## Calculated values of density and mean nearest-neighbour distance across crystals that contain indium

For 9 crystals that contain indium, we calculated the density and mean nearest-neighbour distance with MACE-MPA-0, using MACE 0.3.16, and the results are collected in the table below. The mean atomic mass is included for reference and is obtained from the formula alone, not from the calculations.

| crystal | density (g/cm³) | mean atomic mass (u) | mean nearest-neighbour distance (Å) |
|---|---|---|---|
| In2NiAu (P2/m) | 9.88 | 121.3 | 2.70 |
| In3Ag (P4/mmm) | 7.72 | 113.1 | 3.11 |
| LiIn2Ir (Heusler) | 10.16 | 107.2 | 2.83 |
| In2NiAgPd (P3m1) | 8.89 | 100.5 | 2.69 |
| AlIn4P5 (Imm2) | 4.20 | 64.1 | 2.50 |
| GaIn3N4 (Pmm2) | 6.81 | 58.8 | 2.11 |
| Y2Sc2InN5 (Cm) | 5.72 | 45.3 | 2.30 |
| HfIn4Si2GeO14 (Cm) | 5.56 | 45.0 | 1.81 |
| Ga3InO6 (R32) | 6.49 | 42.0 | 1.98 |

As a rule, though not without exceptions, a higher mean atomic mass goes along with a larger mean nearest-neighbour distance in this set. Compare In2NiAu with In3Ag. The mean atomic mass is higher for In2NiAu (121.3 u against 113.1 u), but the mean nearest-neighbour distance of In2NiAu is smaller (2.70 Å against 3.11 Å). Of all the entries, In3Ag reaches the largest mean nearest-neighbour distance, 3.11 Å, whereas HfIn4Si2GeO14 shows the smallest, 1.81 Å.